### Crystals of four elements: elastic constant C33 and minimum optical phonon frequency

UPET was used to calculate elastic constant C33 and minimum optical phonon frequency at the PET-OMat-S level for 12 crystals of four elements, and the table reports the values obtained.

| crystal | structure | C33 (GPa) | min. optical phonon at Γ (cm⁻¹) |
|---|---|---|---|
| ZrMoSiC | R3m | 235 | 150.21 |
| TiCoNiSi3 | R3m | 246 | 141.85 |
| Ti6AlBSb | P-6 | 188 | 126.21 |
| HfFePdSi2 | I-4m2 | 319 | 101.26 |
| NbW2Si3Ge3 | I4mm | 391 | 92.86 |
| HfTa2SiC2 | P3m1 | 336 | 79.32 |
| In2FeCu4Mo | R-3m | 209 | 68.66 |
| TiTa2Nb2N5 | R-3m | 350 | 68.60 |
| V8Al2C3N3 | P3m1 | 381 | 67.21 |
| Co2NiPt4Ir | P4/mmm | 359 | 66.22 |
| Mn2GaAg4Si | R-3m | 158 | 42.06 |
| AlGa2SbN2 | P3m1 | 27 | 40.26 |

The highest minimum optical phonon frequency in the table belongs to ZrMoSiC (150.21 cm⁻¹), the lowest to AlGa2SbN2 (40.26 cm⁻¹). The values of minimum optical phonon frequency and elastic constant C33 in the table are not related in a clear way. Mean minimum optical phonon frequency: 58.69 cm⁻¹ for the 3 crystals that contain nitrogen, 96.52 cm⁻¹ for the remaining crystals.